# Calculated elastic constant C33, minimum direct gap and lattice parameter c for crystals of space group R-3

For 7 crystals of space group R-3, we calculated the elastic constant C33, minimum direct gap and lattice parameter c with LDA in VASP, and the results are collected below.

| crystal | C33 (GPa) | minimum direct gap (eV) | c (Å) |
|---|---|---|---|
| Li2ZrMoO6 | 253 | 2.372 | 14.175 |
| MgSnO3 | 245 | 3.095 | 13.935 |
| ScInO3 | 246 | 3.603 | 14.222 |
| MgTiO3 | 287 | 3.613 | 13.693 |
| La2YAlO6 | 268 | 4.318 | 13.401 |
| ScAlO3 | 342 | 4.540 | 13.569 |
| YAlO3 | 288 | 4.742 | 14.179 |

In this set, MgSnO3 has the lowest elastic constant C33, at 245 GPa, and ScAlO3 the highest elastic constant C33, at 342 GPa. The minimum direct gap and the elastic constant C33 go roughly together in this table, in that a larger minimum direct gap usually comes with a higher elastic constant C33. This does not hold for MgSnO3 and Li2ZrMoO6. The minimum direct gap of MgSnO3 is larger (3.095 eV against 2.372 eV), but its elastic constant C33 of 245 GPa is lower than the 253 GPa of Li2ZrMoO6. The 3 crystals that contain aluminium have a mean elastic constant C33 of 299 GPa, compared with 258 GPa for the rest.